## Computed formation energy and lattice parameter a of crystals of space group P31m that contain phosphorus

Listed below are the formation energy and lattice parameter a of 12 crystals of space group P31m that contain phosphorus. The values were calculated with VASP 6.6.1 at the r2SCAN level.

```
crystal        formation energy (eV/atom)  a (Å)
Ga6Sb3As2P                          -0.29   7.16
Zn6P3IBr2                           -0.50   6.93
Ga6Sb3AsP2                          -0.28   7.11
Al6As3PN2                           -0.71   6.34
Mg3Si2GeP6                          -0.29   6.74
Zn6P3I2Br                           -0.47   6.97
Al3Ga3SbAs3P2                       -0.50   6.93
Al3B3SbP2N3                         -0.69   5.60
Al3Ga2InP6                          -0.60   6.76
Al5InP6                             -0.68   6.77
Ca6P3Br2Cl                          -1.82   7.43
Al3Ga3As2PN3                        -0.41   6.17
```

- The formation energies are not ordered in any evident manner by the lattice parameters a.
- The mean lattice parameter a is 6.04 Å for the 3 members that contain nitrogen and 6.98 Å for the remainder of the set.
- Among the crystals listed, Ca6P3Br2Cl exhibits the largest lattice parameter a, at 7.43 Å, while Al3B3SbP2N3 exhibits the smallest, at 5.60 Å.